Minimum direct gaps across crystals of space group Pmn2_1

For 11 crystals of space group Pmn2_1 we have calculated the minimum direct gaps with HSE06@PBE, and the runs were done in GPAW. The results are tabulated below. The geometries used here come from an earlier relaxation with PBE. Mean atomic masses are worked out from the formulae alone and are not part of the computed results.

```
crystal,minimum direct gap (eV),mean atomic mass (u)
ZnBeO2,4.078,27
LiAgCl2,3.855,46
ZrGeO4,3.488,38
LiAgH2,2.925,29
Al2PCl,2.407,30
CdZnS2,2.365,60
GaAlP2,2.253,40
Al3AsP2,2.006,36
GaInP2,1.531,62
Ga2PCl,0.930,51
In2PCl,0.871,74
```

Minimum direct gap and mean atomic mass broadly run against each other here: a larger minimum direct gap usually comes with a lower mean atomic mass. It does not hold for LiAgCl2 against Al2PCl: minimum direct gap 3.855 eV against 2.407 eV, but mean atomic mass 46 u against 30 u, so the mean atomic mass of LiAgCl2 is higher. CdZnS2 and Al3AsP2 also break the pattern. Although CdZnS2 has a larger minimum direct gap than Al3AsP2 (2.365 eV and 2.006 eV respectively), its mean atomic mass is higher: 60 u, compared with 36 u.